## Crystals of space group P4/n and their band gap, effective electron mass, volume per atom and formation energy

So what's in the table: 8 crystals of space group P4/n, with band gap, effective electron mass, volume per atom and formation energy for each, worked out using PBEsol in VASP.

| crystal | band gap (eV) | electron mass (mₑ) | volume per atom (Å³) | formation energy (eV/atom) |
|---|---|---|---|---|
| CrPO5 | 1.090 | 2.689 | 12.04 | -2.02 |
| RbInH8N4 | 2.392 | 0.407 | 11.16 | -0.35 |
| LaScAlBiO6 | 2.564 | 0.759 | 11.79 | -2.89 |
| RbScH8N4 | 3.066 | 0.463 | 10.48 | -0.59 |
| RbGaH8N4 | 3.102 | 0.404 | 9.79 | -0.45 |
| RbAlH8N4 | 3.238 | 0.409 | 9.45 | -0.59 |
| Ca5Br8Cl2 | 4.229 | 0.959 | 26.55 | -2.22 |
| Ba5Br8Cl2 | 4.256 | 0.685 | 34.26 | -2.42 |

Of all the crystals listed, RbInH8N4 comes out with the highest formation energy, -0.35 eV/atom, while LaScAlBiO6 has the lowest, -2.89 eV/atom. Formation energy and effective electron mass mostly pull in opposite directions in this table. It doesn't hold for CrPO5 compared with LaScAlBiO6. Its formation energy is higher (-2.02 eV/atom against -2.89 eV/atom), yet its effective electron mass, at 2.689 mₑ, is larger than that of LaScAlBiO6, at 0.759 mₑ.